Calculations with HSE06@PBE in GPAW provided the minimum direct gaps of the 8 crystals of three elements in the table. Prior to these calculations, the crystal structures were relaxed with LDA. Mean atomic masses were computed from the formula of each crystal and are not results of the calculations.

| crystal | structure | minimum direct gap (eV) | mean atomic mass (u) |
|---|---|---|---|
| Rb2ICl | R-3m | 4.95 | 83 |
| Sn4Se3S5 | R3m | 1.24 | 73 |
| K2PtS2 | Immm | 3.15 | 67 |
| Ge2SeS | R3m | 0.26 | 64 |
| SrClF | P4/nmm | 7.28 | 47 |
| Si2SnO6 | C2 | 5.58 | 30 |
| Si3SnO8 | C2 | 5.50 | 28 |
| KHF2 | I4/mcm | 9.80 | 20 |

In general, the minimum direct gap is smaller where the mean atomic mass is higher. Rb2ICl and Ge2SeS do not follow this trend. Rb2ICl has the higher mean atomic mass (83 u against 64 u), but its minimum direct gap is larger (4.95 eV against 0.26 eV). A further exception is SrClF: its mean atomic mass of 47 u is higher than that of Si3SnO8 (28 u), yet its minimum direct gap of 7.28 eV is larger than that of Si3SnO8 (5.50 eV). The minimum direct gap ranges from 0.26 eV for Ge2SeS to 9.80 eV for KHF2. A mean minimum direct gap of 1.55 eV is found for the 3 crystals that contain sulfur, and one of 6.62 eV for the rest.